# Results for crystals that contain sulfur: density, band gap and formation energy

Calculations with AM05, performed in SIESTA 5.4.2, provide the density, band gap and formation energy of the 11 crystals that contain sulfur tabulated below. The column for mean atomic mass requires no calculation, since it is determined by the chemical formula.

```json
[
  {"crystal": "LiHS", "structure": "Ama2", "density (g/cm³)": 1.4, "band gap (eV)": 3.4, "mean atomic mass (u)": 13.34, "formation energy (eV/atom)": -0.7830},
  {"crystal": "LiTi4CuS8", "structure": "F-43m", "density (g/cm³)": 3.5, "band gap (eV)": 0.0, "mean atomic mass (u)": 37.03, "formation energy (eV/atom)": -1.3595},
  {"crystal": "CsS3Cl", "structure": "R3m", "density (g/cm³)": 2.2, "band gap (eV)": 1.5, "mean atomic mass (u)": 52.91, "formation energy (eV/atom)": -0.4956},
  {"crystal": "BaTiS3", "structure": "P4mm", "density (g/cm³)": 4.2, "band gap (eV)": 0.0, "mean atomic mass (u)": 56.28, "formation energy (eV/atom)": -1.7507},
  {"crystal": "Mg4Te2SeS", "structure": "Pm", "density (g/cm³)": 3.3, "band gap (eV)": 2.2, "mean atomic mass (u)": 57.93, "formation energy (eV/atom)": -1.0242},
  {"crystal": "Zn2SeS", "structure": "Ima2", "density (g/cm³)": 4.8, "band gap (eV)": 1.7, "mean atomic mass (u)": 60.45, "formation energy (eV/atom)": -0.6990},
  {"crystal": "Mg3HgSe2S2", "structure": "Cmm2", "density (g/cm³)": 4.1, "band gap (eV)": 1.7, "mean atomic mass (u)": 61.95, "formation energy (eV/atom)": -1.0688},
  {"crystal": "BaCd2S3", "structure": "Cmmm", "density (g/cm³)": 4.7, "band gap (eV)": 0.0, "mean atomic mass (u)": 76.39, "formation energy (eV/atom)": -0.9734},
  {"crystal": "Zn3Hg2Se3S2", "structure": "R3m", "density (g/cm³)": 6.1, "band gap (eV)": 0.0, "mean atomic mass (u)": 89.84, "formation energy (eV/atom)": -0.4305},
  {"crystal": "Sn5Te4S", "structure": "I4/mmm", "density (g/cm³)": 6.2, "band gap (eV)": 0.0, "mean atomic mass (u)": 113.60, "formation energy (eV/atom)": -0.3124},
  {"crystal": "Pb4Te2SeS", "structure": "C2/m", "density (g/cm³)": 8.1, "band gap (eV)": 0.6, "mean atomic mass (u)": 149.38, "formation energy (eV/atom)": -0.4976}
]
```

The mean atomic mass and the density show a broad tendency to go together. Crystals with a higher mean atomic mass mostly also have a higher density. Against this tendency, CsS3Cl has a higher mean atomic mass than LiTi4CuS8 (52.91 u and 37.03 u) but a lower density (2.2 g/cm³ and 3.5 g/cm³). CsS3Cl has the heavier atoms, yet it is less dense than LiTi4CuS8. Its atoms take up more room (40.6 Å³ against 17.7 Å³ per atom), and that accounts for the difference in density. Taken as a group, the 3 crystals that contain tellurium have a mean density of 5.9 g/cm³, against 3.9 g/cm³ for the rest of the table. As is usual for AM05, the calculated band gaps are expected to be smaller than measured ones. The results say nothing about whether every crystal listed can be produced. Some of them are known only from calculations.